The table lists the calculated volume per atom and Fermi velocity of 9 crystals of space group P-6m2 that contain hafnium, obtained with PBEsol in Quantum ESPRESSO 7.5.

\begin{tabular}{lrr}
\hline
crystal & volume per atom (Å³) & mean Fermi velocity (×10⁵ m/s) \\
\hline
Sc3Hf & 22.96 & 2.112 \\
Zr3Hf & 22.26 & 3.069 \\
HfTa3 & 18.77 & 3.653 \\
HfNb3 & 18.74 & 3.773 \\
HfTi3 & 18.04 & 2.506 \\
HfTiGe2 & 17.17 & 4.079 \\
HfTaC2 & 13.58 & 6.159 \\
HfNbCN & 13.23 & 6.057 \\
HfNbC2 & 11.56 & 4.563 \\
\hline
\end{tabular}

A higher Fermi velocity tends to go with a smaller volume per atom. Although the Fermi velocity of HfTa3 is higher than that of HfTi3 (3.653 ×10⁵ m/s against 2.506 ×10⁵ m/s), its volume per atom is larger (18.77 Å³ against 18.04 Å³). The tendency likewise fails for HfTaC2 and HfNbC2, since HfTaC2 combines the higher Fermi velocity, 6.159 ×10⁵ m/s against 4.563 ×10⁵ m/s, with a larger volume per atom, 13.58 Å³ against 11.56 Å³.